## Data for crystals that contain copper: formation energy, density of states near the Fermi level, density and mean nearest-neighbour distance

The 8 crystals that contain copper below are listed with their formation energy, density of states near the Fermi level, density and mean nearest-neighbour distance, computed by PBE in Quantum ESPRESSO 7.5.

| crystal | structure | formation energy (eV/atom) | DOS within 0.2 eV of the Fermi level (states/eV per atom) | density (g/cm³) | mean nearest-neighbour distance (Å) |
|---|---|---|---|---|---|
| Ni2Cu3Ag3 | P-6m2 | 0.284 | 0.5 | 8.9 | 2.4716 |
| HfCu | WC type | 0.166 | 1.0 | 11.3 | 2.8089 |
| NiCu2Hg | P4/mmm | 0.127 | 0.3 | 11.6 | 2.6738 |
| In2NiCu2Ag | P-6m2 | 0.101 | 0.3 | 8.9 | 2.6116 |
| Al2NiCu | R3m | −0.113 | 0.5 | 5.4 | 2.4970 |
| Al3Ni2Cu2 | C2/m | −0.336 | 0.4 | 6.1 | 2.5094 |
| Al2CoCu | Cmme | −0.382 | 0.1 | 5.9 | 2.5039 |
| CsCuCl3 | cubic perovskite | −1.129 | 0.4 | 4.1 | 2.6965 |

The table shows a broad positive relation between formation energy and density: a higher formation energy usually accompanies a higher density. An exception is Ni2Cu3Ag3: its formation energy is higher than that of NiCu2Hg (0.284 eV/atom against 0.127 eV/atom), yet its density is lower (8.9 g/cm³ against 11.6 g/cm³). No crystal in the table exceeds NiCu2Hg in density (11.6 g/cm³), and none falls below CsCuCl3 (4.1 g/cm³).